### Computed bulk modulus, Young's modulus and volume per atom of selected crystals of three elements

This file covers 13 crystals of three elements. Their bulk modulus, Young's modulus and volume per atom are results of calculations with SevenNet-0 in SevenNet, not measured values.

| crystal | bulk modulus (GPa) | Young's modulus (GPa) | volume per atom (Å³) |
|---|---|---|---|
| Ga5SbP4 (I-4m2) | 66 | 66.45 | 22.210 |
| CaGeO3 (cubic perovskite) | 171 | 272.08 | 10.887 |
| LuAsS4 (I4_1/amd) | 41 | 41.95 | 24.596 |
| CaTa2O6 (P4_2/mnm) | 172 | 185.61 | 12.954 |
| Ir4Si3Ge (R3) | 224 | 58.41 | 13.996 |
| Cu3Ag9Sn4 (Pm) | 80 | 33.02 | 18.234 |
| Mg2Zn3O5 (I-4m2) | 122 | 109.89 | 12.369 |
| Mg3HgS4 (P3m1) | 51 | 48.93 | 24.080 |
| Sn2TeSe (R-3m) | 37 | 46.92 | 30.197 |
| MgCoF4 (Cmmm) | 77 | 76.49 | 11.764 |
| Cd4SeS3 (P-43m) | 48 | 33.24 | 27.163 |
| MoSiGe (Cmcm) | 163 | 120.13 | 14.575 |
| ZnCo3C (Pm-3m) | 206 | 207.45 | 10.456 |

Of the crystals listed, Sn2TeSe has the largest volume per atom (30.197 Å³) and ZnCo3C the smallest (10.456 Å³). The Young's modulus and the volume per atom broadly move in opposite directions: where the Young's modulus is higher, the volume per atom is usually smaller. Sn2TeSe and Cu3Ag9Sn4 run against the tendency: with a Young's modulus of 46.92 GPa against 33.02 GPa, Sn2TeSe has the higher Young's modulus, whereas its volume per atom, 30.197 Å³ against 18.234 Å³, is larger. Cu3Ag9Sn4 and Cd4SeS3 differ little in the Young's modulus, at 33.02 GPa and 33.24 GPa, but their volume per atom, 18.234 Å³ and 27.163 Å³, is distinctly different.